# Calculated values of band gaps across crystals that contain yttrium

For 8 crystals that contain yttrium, the band gaps were calculated with PBEsol using CP2K 2026.2, and the results are collected in the table below. These calculations start from structures that had already been relaxed with r2SCAN. Unlike the other columns, the mean atomic mass requires no calculation, as it is fixed by the formula.

| crystal | structure | band gap (eV) | mean atomic mass (u) |
|---|---|---|---|
| Y4Pt4GeSn3 | P-43m | 0.0 | 130.39 |
| Y2Re4SiGeC2 | Amm2 | 0.0 | 104.74 |
| LaYO3 | P3m1 | 3.8 | 55.16 |
| YMg2 | P6_3/mmc | 0.0 | 45.84 |
| Y5Al3N8 | C2/m | 0.8 | 39.85 |
| YCrO3 | Pnma | 1.1 | 37.78 |
| YSc2N3 | P2_1/m | 0.0 | 36.81 |
| YSc4GaN6 | Cm | 0.4 | 35.21 |

The band gap does not appear to follow the mean atomic mass in any consistent way here.